Table: maximum atomic spin moment and gap between filled and empty levels of point defects in crystals that contain lead

Here are maximum atomic spin moment and gap between filled and empty levels for 9 point defects in crystals that contain lead. None of these are measured. They were calculated with r2SCAN+rVV10 in the unnamed code. The structures used here come from an earlier relaxation with r2SCAN.

```
crystal	crystal structure	defect	max. spin moment of an atom (μB)	gap between filled and empty levels (eV)
PbTiO3	P4mm	Re-doped, cell of 40 atoms	1.482	0.50
CrPb2O5	C2/m	O vacancy (site 3 of 4), cell of 31 atoms	0.766	0.39
CuPb2TeO6	I4/m	N-doped, cell of 50 atoms	0.693	0.00
Ba2TiPbO6	P4mm	Ba vacancy, cell of 29 atoms	0.619	0.42
CuPbAsO4	P-1	Cu-on-Pb antisite, cell of 28 atoms	0.503	0.04
CaMo2PbO8	I-4	Cu interstitial, cell of 25 atoms	0.354	0.09
PbSb2S3O3	Cm	Sb vacancy, cell of 26 atoms	0.223	0.55
ZrTiPb2O6	P4mm	In-doped, cell of 30 atoms	0.164	0.86
Si3Ge6SnPb2	P31m	Pb vacancy, cell of 35 atoms	0.000	0.00
```

The maximum atomic spin moment ranges from 0.000 μB for the Pb vacancy in Si3Ge6SnPb2 to 1.482 μB for Re-doped PbTiO3. In this table, maximum atomic spin moment and gap between filled and empty levels show no clear relation.